## Computed lattice parameter a and density for a set of crystals of space group F222 that contain silicon

The table below lists the lattice parameter a and density of 10 crystals of space group F222 that contain silicon, as calculated with PBEsol in Quantum ESPRESSO.

| crystal | a (Å) | density (g/cm³) |
|---|---|---|
| HfCoNiSi2 | 5.206 | 8.94 |
| Cd2CuAuSi2 | 5.291 | 8.77 |
| TiWSi2Ge2 | 4.733 | 8.37 |
| HfTiSi2Ge2 | 4.994 | 7.58 |
| TiNbSi2Ge2 | 4.887 | 6.36 |
| HfTiSi4 | 4.894 | 6.31 |
| Mg2CuAuSi2 | 5.270 | 6.22 |
| ZrTiSi2Ge2 | 5.018 | 5.95 |
| ZrTiSi4 | 4.922 | 4.62 |
| ScNbSi4 | 4.907 | 4.61 |

Among all entries, Cd2CuAuSi2 shows the largest lattice parameter a and TiWSi2Ge2 the smallest lattice parameter a, with values of 5.291 Å and 4.733 Å respectively. Sorting the table by lattice parameter a does not bring the density into any recognisable order. The crystals TiNbSi2Ge2 and ScNbSi4 have nearly the same lattice parameter a (4.887 Å and 4.907 Å) but clearly different values of density, 6.36 g/cm³ and 4.61 g/cm³ respectively.

Whether every crystal listed here can actually be made is not something these calculations reveal, and some are known only as hypothetical structures.